For 16 crystals that contain silicon we tabulate the density and mean nearest-neighbour distance. These are computed results, obtained with PBE using the unnamed plane-wave code. The mean atomic mass is simply read off from the formula of each crystal, not obtained from the calculations.

| crystal | structure | density (g/cm³) | mean atomic mass (u) | mean nearest-neighbour distance (Å) |
|---|---|---|---|---|
| SiO2 | Pna2_1 | 2.1 | 20 | 1.625 |
| Si7C | Pm | 2.5 | 26 | 2.145 |
| Si14GeSn | P-4m2 | 2.8 | 37 | 2.389 |
| TiSi3C4 | P3m1 | 3.4 | 23 | 1.916 |
| SiGe | Cm | 3.8 | 50 | 2.406 |
| VSiC2 | P3m1 | 3.9 | 26 | 1.910 |
| MgZn2Si3N6 | P31m | 4.1 | 27 | 1.791 |
| ScZnSi | P-6m2 | 4.6 | 46 | 2.581 |
| Co2NiSi6 | I4/mmm | 4.9 | 38 | 2.314 |
| TiCoPd3Si10 | R3m | 5.0 | 47 | 2.440 |
| Ti3Co2Ni2Si5 | Pmm2 | 5.1 | 43 | 2.372 |
| Zr3SiO8 | Pmm2 | 5.3 | 36 | 1.907 |
| Ge2SiN4 | spinel | 5.7 | 33 | 1.867 |
| CoSi | Pnma | 6.2 | 44 | 2.282 |
| Hf2TiTaSi4 | Pmm2 | 8.8 | 87 | 2.661 |
| Hf4WSi5 | R-3m | 9.3 | 104 | 2.628 |

The largest mean nearest-neighbour distance in the table belongs to Hf2TiTaSi4, at 2.661 Å, and the smallest to SiO2, at 1.625 Å. As a general trend, a crystal with a larger mean nearest-neighbour distance tends to have a higher mean atomic mass too. One case running against this is Si7C, whose mean nearest-neighbour distance (2.145 Å) exceeds that of Zr3SiO8 (1.907 Å) while its mean atomic mass (26 u) is lower than that of Zr3SiO8 (36 u).